Logged here are 13 crystals of space group P3m1 with their density of states near the Fermi level, formation energy and volume per atom, computed at the PBEsol level using VASP 6.6.1. The mean atomic mass given in the table is simply taken from the formula of each crystal.

```
crystal     DOS within 0.2 eV of the Fermi level (states/eV per atom)  formation energy (eV/atom)  volume per atom (Å³)  mean atomic mass (u)
HfTiWN3                                                         0.434                      −1.316                10.192                  75.4
Co2CuW                                                          1.090                       0.288                12.255                  91.3
LaTiO3                                                          0.514                      −2.980                12.846                  47.0
Al6CoNi3                                                        0.380                      −0.586                13.449                  39.7
Ni2Pt2SiGe                                                      0.413                      −0.451                13.704                 101.4
GaIn2SbN4                                                       0.228                       0.128                15.119                  59.6
CoPt2W2Si4                                                      0.500                      −0.051                15.610                 103.2
InNi2CuBi                                                       0.360                      −0.002                16.612                 100.9
In2AgAuPd2                                                      0.387                      −0.324                17.050                 124.6
InCuAg                                                          0.316                       0.147                17.056                  95.4
In2CuAu                                                         0.401                       0.084                19.407                 122.5
Si5Pb3                                                          0.269                       0.305                25.936                  95.3
In3Sb2N                                                         0.276                       0.256                27.554                 100.3
```

For density of states near the Fermi level, the extremes are Co2CuW at 1.090 states/eV per atom and GaIn2SbN4 at 0.228 states/eV per atom, the former being the highest and the latter the lowest in the set. Volume per atom and density of states near the Fermi level broadly run against each other here: a larger volume per atom usually comes with a lower density of states near the Fermi level. Compare In2CuAu and GaIn2SbN4. Although In2CuAu has the larger volume per atom (19.407 Å³, with 15.119 Å³ for GaIn2SbN4), its density of states near the Fermi level is higher, at 0.401 states/eV per atom against 0.228 states/eV per atom. The 3 crystals that contain tungsten have a mean density of states near the Fermi level of 0.675 states/eV per atom, against 0.354 states/eV per atom for the others.